Calculations with PET-MAD-S 1.6 in UPET 0.3.1 supply the mean nearest-neighbour distance and formation energy of the 11 crystals that contain gallium gathered in the following table.

| crystal | mean nearest-neighbour distance (Å) | formation energy (eV/atom) |
|---|---|---|
| Al2GaN3 (P6_3mc) | 1.9023 | -1.3201 |
| AlGaAg6F12 (R-3m) | 2.0299 | -2.0014 |
| Ga3In5N8 (Cmm2) | 2.0474 | -0.2816 |
| YScGa2N4 (R3m) | 2.2099 | -1.0678 |
| GaIn3As2N2 (Pm) | 2.2263 | -0.1520 |
| Ga2InP3 (I-4m2) | 2.4017 | -0.4500 |
| GaInP2 (Ima2) | 2.4129 | -0.4150 |
| Ga6SbAs3P2 (Cm) | 2.4298 | -0.4059 |
| Ga2InSbAsP (Pmm2) | 2.4808 | -0.3219 |
| Ga2InBi2P (P3m1) | 2.6023 | -0.0502 |
| Al2GaIn2Sb5 (R3m) | 2.7068 | -0.2310 |

In general, a larger mean nearest-neighbour distance goes together with a higher formation energy, though not in every case. Against this tendency, Ga2InP3 has a larger mean nearest-neighbour distance than Ga3In5N8 (2.4017 Å against 2.0474 Å) but a lower formation energy (-0.4500 eV/atom against -0.2816 eV/atom). The formation energy ranges from -2.0014 eV/atom for AlGaAg6F12 to -0.0502 eV/atom for Ga2InBi2P.

These calculations leave open whether all of the crystals can be made. Some of them exist only on paper.